Calculated distance to the site's neighbours, density of states near the Fermi level and change in volume per atom for point defects in crystals that contain selenium

The table lists 7 point defects in crystals that contain selenium with their distance to the site's neighbours, density of states near the Fermi level and change in volume per atom. I calculated all values with LDA in Quantum ESPRESSO.

```
crystal,crystal structure,defect,mean distance to neighbours (Å),DOS within 0.4 eV of the Fermi level (states/eV per atom),change in volume (%)
Pt4Te4Se3S,P3m1,25% As,2.5159,0.3,-3.0
Mo4Te5Se3,Pm,20% P,2.3921,0.3,-6.2
HfTaW2Se8,P-6m2,12.5% P,2.6208,0.4,-2.6
Ti2SeS,Pmm2,"P-doped, +1.2% biaxial strain in the (010) plane, cell of 32 atoms",2.4684,0.4,0.2
Pt3Se4S2,P3m1,25% Br,2.6307,0.4,3.9
TaSe2,CdI2 type,"25% P, −3% biaxial strain in the (0001) plane",2.4445,0.4,-4.2
NiSe,NiAs type,"In-doped, cell of 32 atoms",2.6450,0.6,3.8
```

The largest change in volume per atom in the table belongs to Pt3Se4S2 with 25% Br, at 3.9 %, and the smallest to Mo4Te5Se3 with 20% P, at -6.2 %. Where the change in volume per atom is larger, the distance to the site's neighbours is usually larger too. I note an exception in P-doped Ti2SeS and Pt4Te4Se3S with 25% As. The change in volume per atom is 0.2 % for P-doped Ti2SeS and -3.0 % for Pt4Te4Se3S with 25% As, and the distance to the site's neighbours is 2.4684 Å and 2.5159 Å, so the distance to the site's neighbours of P-doped Ti2SeS is smaller.